**Calculated lattice parameter c and minimum optical phonon frequency for crystals of space group Cmc2_1**

Listed below are 8 crystals of space group Cmc2_1. Their lattice parameter c and minimum optical phonon frequency were calculated in the unnamed code with HSE06.

```
crystal  c (Å)  min. optical phonon at Γ (cm⁻¹)
ScTaO4    5.21                               40
Cu2SiS3   6.06                               65
LuTaO4    5.36                               70
YTaO4     5.40                               75
Ga3SbN2   5.73                               87
Ga3AsN2   5.60                              103
Ga3PN2    5.53                              116
MoP2      4.96                              224
```

No clear link between minimum optical phonon frequency and lattice parameter c appears here.